Listed here are 8 crystals that contain sulfur and their minimum direct gap, Young's modulus, Poisson's ratio and longitudinal speed of sound, each value calculated by GPAW 26.7.0 with PBEsol.

```
crystal	structure	minimum direct gap (eV)	Young's modulus (GPa)	Poisson's ratio	longitudinal speed of sound (km/s)
Li2S	Pnma	3.946	62.12	0.2631	6.55
ZnSiS3	Cc	2.455	61.42	0.2265	4.78
Al2CS	R3m	1.679	148.32	0.2488	8.19
Cd5TeSe2S2	Imm2	0.252	44.54	0.3549	3.67
Sr2SeS	P4/mmm	2.180	78.38	0.2356	4.67
Zn2CdHgS4	P3m1	0.702	61.43	0.3478	4.26
LiAlS2	P3m1	1.427	45.98	0.3237	5.68
Cd4TeSe2S	Pm	0.220	42.69	0.3623	3.60
```

Longitudinal speed of sound tends to be higher where Young's modulus is higher. Sr2SeS and LiAlS2 go against this: Sr2SeS has the higher Young's modulus (78.38 GPa against 45.98 GPa) but the lower longitudinal speed of sound (4.67 km/s against 5.68 km/s). Mean Young's modulus: 49.55 GPa for the 3 crystals that contain cadmium, 79.24 GPa for the others.